Here we collect 7 films with (111) faces together with their density of states near the Fermi level and work function. Every value was calculated with r2SCAN, using VASP 6.6.1.

| crystal | crystal structure | film | DOS within 0.2 eV of the Fermi level (states/eV per atom) | work function (eV) |
|---|---|---|---|---|
| AcH2(111) | fluorite | 16.9 Å | 0.23 | 2.2 |
| Sn(111) | fcc | 8.2 Å | 0.44 | 3.6 |
| HfRh3(111) | Cu3Au type | 11.2 Å | 0.93 | 4.5 |
| TaRu3(111) | Cu3Au type | 8.9 Å | 1.00 | 4.7 |
| Ru2P(111) | antifluorite | 12.7 Å | 1.22 | 4.7 |
| Ru(111) | fcc | 4.4 Å | 1.28 | 5.0 |
| Pd(111) | fcc | 8.9 Å | 2.28 | 5.3 |

Of all the crystals in the table, Pd(111) has the highest density of states near the Fermi level, 2.28 states/eV per atom, and AcH2(111) the lowest, 0.23 states/eV per atom. Crystals with a larger work function mostly have a higher density of states near the Fermi level as well.